**Crystals that contain palladium, calculated density of states near the Fermi level, degree of spin polarisation near the Fermi level and maximum atomic spin moment**

Each row gives density of states near the Fermi level, degree of spin polarisation near the Fermi level and maximum atomic spin moment for one of 13 crystals that contain palladium. The numbers were calculated with vdW-DF, using SIESTA 5.4.2. We did not relax the structures again here. They had already been relaxed with PBEsol.

```
crystal      structure  DOS within 0.2 eV of the Fermi level (states/eV per atom)  degree of spin polarisation (%)  max. spin moment of an atom (μB)
Ni3Pd             R-3m                                                       1.58                             76.5                              0.69
Ni2Pd             C2/c                                                       1.59                             80.6                              0.72
Co2NiPd         P2_1/m                                                       0.95                             70.0                              1.72
Co2Pd             Immm                                                       1.11                             77.9                              1.73
CoNi2Pd2           R3m                                                       1.32                             73.6                              1.77
CoPd            P4/mmm                                                       1.23                             78.5                              1.85
CoPd              Pmma                                                       1.10                             78.0                              1.86
Fe3Pd       Cu3Au type                                                       1.07                             75.2                              2.69
FeNi3Pd2          P4mm                                                       1.33                             72.9                              2.82
Fe4Co2NiPd        P4mm                                                       0.92                             68.7                              2.88
Fe2PdPt           Pmmm                                                       0.63                             50.6                              2.92
MnFeNi3Pd3        Pmm2                                                       0.69                             44.9                              3.56
MnFePd6         P4/mmm                                                       0.68                             25.1                              3.81
```

A higher density of states near the Fermi level mostly goes with a smaller maximum atomic spin moment here. FeNi3Pd2 breaks the pattern when set beside Co2NiPd. Its density of states near the Fermi level is higher (1.33 states/eV per atom against 0.95 states/eV per atom). Its maximum atomic spin moment, however, is larger (2.82 μB against 1.72 μB). The largest maximum atomic spin moment in the table belongs to MnFePd6, at 3.81 μB. The smallest belongs to Ni3Pd, at 0.69 μB. The 6 crystals that contain iron have a mean maximum atomic spin moment of 3.11 μB. The others average 1.48 μB.